### Formation energy and minimum direct gap of crystals of three elements

We calculated the formation energy and minimum direct gap of 14 crystals of three elements with r2SCAN+D3(BJ), running the calculations in GPAW. The table gathers the results.

<table>
<tr><th>crystal</th><th>formation energy (eV/atom)</th><th>minimum direct gap (eV)</th></tr>
<tr><td>P8Se11S (P1)</td><td>-0.08</td><td>2.1</td></tr>
<tr><td>GeSbTe3 (R-3)</td><td>-0.11</td><td>0.4</td></tr>
<tr><td>BiSbTe3 (Cm)</td><td>-0.19</td><td>0.5</td></tr>
<tr><td>B2PN (Cmm2)</td><td>-0.28</td><td>1.2</td></tr>
<tr><td>GeSn3Se8 (P2/m)</td><td>-0.37</td><td>0.6</td></tr>
<tr><td>Pt4SeS7 (P3m1)</td><td>-0.50</td><td>0.9</td></tr>
<tr><td>HfPt2S6 (P-31m)</td><td>-0.89</td><td>1.4</td></tr>
<tr><td>AlBN2 (Pmm2)</td><td>-0.94</td><td>3.0</td></tr>
<tr><td>ZrSnS4 (P2/m)</td><td>-1.18</td><td>1.0</td></tr>
<tr><td>BeBrCl (Ima2)</td><td>-1.48</td><td>6.4</td></tr>
<tr><td>Hf2Se3S (P3m1)</td><td>-1.65</td><td>1.6</td></tr>
<tr><td>ZrTi2S6 (P-3m1)</td><td>-1.66</td><td>0.6</td></tr>
<tr><td>HfTiS4 (P2/m)</td><td>-1.73</td><td>0.7</td></tr>
<tr><td>Hf2SeS3 (Cm)</td><td>-1.82</td><td>1.2</td></tr>
</table>

For minimum direct gap, the table runs from 0.4 eV for GeSbTe3 up to 6.4 eV for BeBrCl. For minimum direct gap and formation energy, this table shows no clear relation.